## Computed formation energy and mean nearest-neighbour distance of crystals that contain gold

This table holds formation energy and mean nearest-neighbour distance of 16 crystals that contain gold. None of it is measured. I calculated everything with PBE+D3(BJ) in the unnamed code.

```
crystal	formation energy (eV/atom)	mean nearest-neighbour distance (Å)
AlAuI4 (R-3m)	-0.43	2.90
AlAuBr4 (R-3m)	-0.50	2.72
InAuCl4 (R-3m)	-0.52	2.69
AuBiS2 (P3m1)	-0.02	2.59
YAuS2 (P3m1)	-1.14	2.58
Li3AgAuCl5 (Imm2)	-1.23	2.51
Ga2Au2Se3S (P3m1)	-0.11	2.48
Au2IBr (I4_1md)	-0.16	2.48
AuBiO2 (P4mm)	-0.34	2.31
GaAuS2 (P3m1)	-0.29	2.27
Au2BrF (I4_1md)	-0.33	2.19
InAuF4 (Cmmm)	-1.62	2.15
GaAuF4 (Cmmm)	-1.71	2.00
AuO2 (Cmcm)	0.24	1.98
Li3AgAuH5 (Imm2)	-0.15	1.83
Au2SO4 (Fddd)	-0.58	1.67
```

In this table the mean nearest-neighbour distance does not follow the formation energy in any clear way. The mean nearest-neighbour distance ranges from 1.67 Å for Au2SO4 to 2.90 Å for AlAuI4. Not all of these crystals are known to be makeable. Some are only hypothetical, and calculations like these do not settle the question.